The table lists the calculated distance to the site's neighbours and change in volume per atom of 9 point defects in crystals that contain indium, obtained at the PET-OMat-S level with UPET.

| crystal | crystal structure | defect | mean distance to neighbours (Å) | change in volume (%) |
|---|---|---|---|---|
| In3Sb2As | P3m1 | 8.33% Pb | 2.90 | 1.551 |
| ScAl2InS6 | R3 | Ge-doped, cell of 40 atoms | 2.57 | 1.094 |
| GaIn3N4 | P3m1 | C-doped, cell of 32 atoms | 2.10 | 0.648 |
| In7As4P3 | R3 | Ge-doped, cell of 28 atoms | 2.63 | 0.210 |
| InRh | CsCl type | 6.25% Ni | 2.78 | -0.368 |
| InAgSe2 | I-42d | 25% Zn | 2.54 | -0.575 |
| GaInS3 | R3c | Zn-doped, cell of 30 atoms | 2.55 | -1.333 |
| In2SbAs | R3m | Ge-doped, cell of 28 atoms | 2.64 | -1.418 |
| AlIn2SbP2 | Imm2 | Ge-doped, cell of 30 atoms | 2.58 | -1.521 |

The change in volume per atom ranged from -1.521 % for Ge-doped AlIn2SbP2 to 1.551 % for In3Sb2As with 8.33% Pb. In this table, the change in volume per atom and the distance to the site's neighbours showed no clear relation to each other.